**Table of maximum atomic spin moment and gap between filled and empty levels for point defects in crystals that contain oxygen**

Listed here are 11 point defects in crystals that contain oxygen with their maximum atomic spin moment and gap between filled and empty levels, as calculated with mBJ in VASP 6.6.1. Before these calculations I relaxed the crystal structures with a different method, r2SCAN.

| crystal | crystal structure | defect | max. spin moment of an atom (μB) | gap between filled and empty levels (eV) |
|---|---|---|---|---|
| La2TaNbO8 | P2 | Ta interstitial, cell of 25 atoms | 0.539 | 0.3 |
| Sr2HfSnO6 | I4/m | In-doped, cell of 40 atoms | 0.174 | 0.0 |
| KTaO3 | cubic perovskite | Ta vacancy, cell of 34 atoms | 0.683 | 0.0 |
| KCrO2 | C2/m | H interstitial, cell of 33 atoms | 2.730 | 1.6 |
| Ti2N2O | Cc | 25% C | 0.349 | 1.1 |
| GeO2 | P4_2/mnm | Ge vacancy, cell of 23 atoms | 0.643 | 0.0 |
| LiTaO3 | R3c | Ta vacancy, cell of 39 atoms | 0.983 | 0.0 |
| ZrHf3O8 | Amm2 | Nb-doped, cell of 24 atoms | 0.911 | 1.2 |
| MgO2 | Pa-3 | Y-doped, cell of 48 atoms | 0.119 | 0.0 |
| Mg6ZnO7 | C2/m | Sb-doped, cell of 42 atoms | 0.257 | 1.3 |
| Zr3TiO8 | P-43m | 12.5% N | 0.599 | 0.0 |

In this table the gap between filled and empty levels and the maximum atomic spin moment show no clear relation. Of the crystals listed, the H interstitial in KCrO2 has the largest maximum atomic spin moment, 2.730 μB, and Y-doped MgO2 the smallest, 0.119 μB.